For each of 8 crystals that contain fluorine, the table gives the band gap and maximum atomic spin moment as calculated with PBE in GPAW 26.7.0. The atomic positions and cell shapes come from an earlier relaxation with PBEsol.

| crystal | structure | band gap (eV) | max. spin moment of an atom (μB) |
|---|---|---|---|
| MgCoF4 | Cmmm | 0.53 | 2.635 |
| Li2MnF6 | P-31m | 2.27 | 2.679 |
| LiVF4 | I4_1md | 0.00 | 1.830 |
| ZnCd2NiF8 | Immm | 1.46 | 1.707 |
| MoF3 | R-3c | 1.67 | 2.345 |
| NiF2 | rutile | 1.34 | 1.640 |
| CsMnF3 | cubic perovskite | 3.05 | 4.402 |
| CuSnF6 | R-3 | 0.00 | 0.757 |

The maximum atomic spin moment is largest for CsMnF3 and smallest for CuSnF6, at 4.402 μB and 0.757 μB respectively. A larger band gap mostly goes with a larger maximum atomic spin moment in these crystals. An exception is ZnCd2NiF8: its band gap is larger than that of MgCoF4 (1.46 eV against 0.53 eV), yet its maximum atomic spin moment is smaller (1.707 μB against 2.635 μB).